## Calculated elastic constant C33, volume per atom, elastic constant C11 and elastic constant C44 of crystals of two elements

The table below contains 14 crystals of two elements, together with their elastic constant C33, volume per atom, elastic constant C11 and elastic constant C44 as calculated in MACE with MACE-MPA-0.

| crystal | structure | C33 (GPa) | volume per atom (Å³) | C11 (GPa) | C44 (GPa) |
|---|---|---|---|---|---|
| Ta2C | P-31m | 450 | 13.879 | 456.1 | 117.6 |
| TaAl | P4/mmm | 254 | 16.666 | 359.2 | 100.7 |
| TiS | I4_1md | 241 | 14.812 | 278.1 | 78.2 |
| AgMo | WC type | 261 | 16.485 | 198.4 | 37.4 |
| NaSb | P4/mmm | 66 | 26.494 | 67.1 | 11.7 |
| Ge11C | P3m1 | 129 | 21.587 | 126.4 | 31.2 |
| ReW3 | P4_2/mmc | 611 | 16.019 | 487.6 | 74.7 |
| Fe5Ni | P-3m1 | 231 | 11.764 | 179.8 | 25.6 |
| RhRu3 | P-6m2 | 585 | 13.914 | 642.2 | 161.2 |
| SiGe | P-3m1 | 157 | 21.767 | 142.0 | 39.6 |
| Pt2Ru3 | P-3m1 | 275 | 16.721 | 206.1 | 8.0 |
| SiSn | P-6m2 | 123 | 27.627 | 84.8 | 18.6 |
| Zr2N | rutile | 301 | 16.251 | 159.7 | 93.1 |
| NbMo3 | R-3m | 376 | 16.283 | 418.5 | 133.0 |

The elastic constant C33 broadly follows the elastic constant C11: where the elastic constant C11 is higher, the elastic constant C33 is mostly higher too. One exception concerns TiS and Zr2N. The elastic constant C11 is higher for TiS (278.1 GPa) than for Zr2N (159.7 GPa), while the elastic constant C33 of TiS, at 241 GPa, is lower than that of Zr2N, at 301 GPa. Similarly, TaAl and Pt2Ru3 do not conform. The elastic constant C11 of TaAl, 359.2 GPa, is higher than the 206.1 GPa of Pt2Ru3. Even so, the elastic constant C33 of TaAl (254 GPa) is lower than that of Pt2Ru3 (275 GPa). The elastic constant C11 ranges from 67.1 GPa for NaSb to 642.2 GPa for RhRu3.